The following table summarizes calculated volume per atom and density for 15 crystals of space group R-3m. The calculations employed PBE as implemented in the unnamed plane-wave code. Values of the mean atomic mass follow from the formula of each crystal and are not calculation results.

```
crystal    mean atomic mass (u)  volume per atom (Å³)  density (g/cm³)
Rb2BrCl                    71.6                  40.3              2.9
Al2Ga3Sb3                  78.6                  27.7              4.7
AsSe2                      77.6                  24.6              5.2
Zr7B                       81.2                  22.3              6.0
VMo3S8                     49.6                  22.0              3.7
Sb3O2                      79.5                  20.9              6.3
Nb2Br                      88.6                  20.3              7.3
Ge2F3                      40.5                  16.7              4.0
W                         183.8                  16.6             18.4
Ti2Si3                     36.0                  15.4              3.9
LaAl3N2                    41.3                  15.4              4.5
W3Si2                     121.5                  15.0             13.4
B6Se                       20.5                  12.4              2.7
Al2H3                      11.4                   9.0              2.1
HfTiH6                     29.1                   6.8              7.1
```

Of all entries, W shows the highest density, 18.4 g/cm³, whereas the density of Al2H3, 2.1 g/cm³, is the lowest. The density generally follows the mean atomic mass, being higher in crystals whose mean atomic mass is higher. This tendency is not without exceptions. Although Rb2BrCl has the higher mean atomic mass (71.6 u against 29.1 u for HfTiH6), its density of 2.9 g/cm³ is lower than that of HfTiH6, 7.1 g/cm³. For Rb2BrCl the volume per atom is 40.3 Å³, whereas for HfTiH6 it is 6.8 Å³. This difference outweighs the heavier atoms of Rb2BrCl, which is consequently the less dense crystal.